Table of mean nearest-neighbour distance and density for crystals that contain tin

We ran r2SCAN+rVV10 calculations in VASP 6.6.1 for 14 crystals that contain tin. The table shows the resulting mean nearest-neighbour distance and density.

\begin{tabular}{lrrr}
\hline
crystal & structure & mean nearest-neighbour distance (Å) & density (g/cm³) \\
\hline
GeSnTe2 & Pmn2\_1 & 2.854 & 6.12 \\
Zr2Sn3Se10 & C2/m & 2.695 & 5.58 \\
Nb6AlSn & Pm-3 & 2.649 & 8.04 \\
Sn4SeS3 & P1 & 2.630 & 5.32 \\
Ge5Sn3Se8 & Cm & 2.589 & 5.61 \\
SnP & R3m & 2.538 & 4.66 \\
ReSnS4 & P-6m2 & 2.490 & 5.91 \\
GeSnS2 & Pmc2\_1 & 2.470 & 4.69 \\
Si3Ge4Sn & P-43m & 2.443 & 4.47 \\
SnPbO2 & Pbcm & 2.155 & 7.99 \\
SnPb5O8 & P-1 & 2.133 & 8.60 \\
CaSnO3 & R-3 & 2.100 & 5.16 \\
ZrSnO4 & Cmmm & 2.070 & 6.09 \\
TiTaSn2O6 & Pmm2 & 2.001 & 7.22 \\
\hline
\end{tabular}

In these crystals, mean nearest-neighbour distance and density do not appear to be related in any clear way. Averaged over the 5 crystals that contain oxygen, the density is 7.01 g/cm³. For the rest it is 5.60 g/cm³. SnPb5O8 has a mean nearest-neighbour distance of 2.133 Å and CaSnO3 one of 2.100 Å. Their density values, 8.60 g/cm³ and 5.16 g/cm³, lie well apart.